Distance to the site's neighbours, maximum gap near the Fermi level and change in volume per atom across lutetium-doped crystals

Below are 13 lutetium-doped crystals. For each, distance to the site's neighbours, maximum gap near the Fermi level and change in volume per atom were computed with PBEsol in the unnamed plane-wave code.

\begin{tabular}{lrrrrr}
\hline
crystal & crystal structure & defect & mean distance to neighbours (Å) & max. gap near the Fermi level (eV) & change in volume (\%) \\
\hline
ScSbO4 & I-4 & Lu-doped, cell of 48 atoms & 2.0547 & 3.6 & 1.3 \\
WO3 & P4/ncc & Lu-doped, cell of 32 atoms & 2.1021 & 0.3 & 6.5 \\
BaTiO3 & R3m & Lu-doped, cell of 35 atoms & 2.1619 & 2.5 & 3.0 \\
MgO2 & Pa-3 & Lu-doped, cell of 48 atoms & 2.1964 & 2.8 & 2.3 \\
ZrSO & P4/nmm & Lu-doped, cell of 24 atoms & 2.2420 & 0.8 & 1.2 \\
Sr2ScBiO6 & R-3 & Lu-doped, cell of 40 atoms & 2.2715 & 1.9 & 0.7 \\
La2O3 & Ia-3 & Lu-doped, cell of 40 atoms & 2.2734 & 3.2 & -1.6 \\
ZrSiO4 & I4\_1/amd & Lu-doped, cell of 48 atoms & 2.2736 & 4.6 & 1.0 \\
Y2O3 & C2/m & Lu-doped, cell of 30 atoms & 2.3272 & 4.0 & -0.5 \\
SrSiO3 & cubic perovskite & Lu-doped, cell of 40 atoms & 2.5234 & 2.9 & 1.4 \\
SrTiO3 & I4/mcm & Lu-doped, cell of 40 atoms & 2.6533 & 2.3 & -1.1 \\
BaLa2MnS5 & I4/mcm & Lu-doped, cell of 36 atoms & 2.8761 & 0.2 & -1.3 \\
PbTe & rock salt & Lu-doped, cell of 32 atoms & 3.0665 & 0.8 & -0.8 \\
\hline
\end{tabular}

At the top for maximum gap near the Fermi level stands Lu-doped ZrSiO4, with 4.6 eV. At the bottom stands Lu-doped BaLa2MnS5, with 0.2 eV. In this table the distance to the site's neighbours neither rises nor falls with the maximum gap near the Fermi level in any clear way.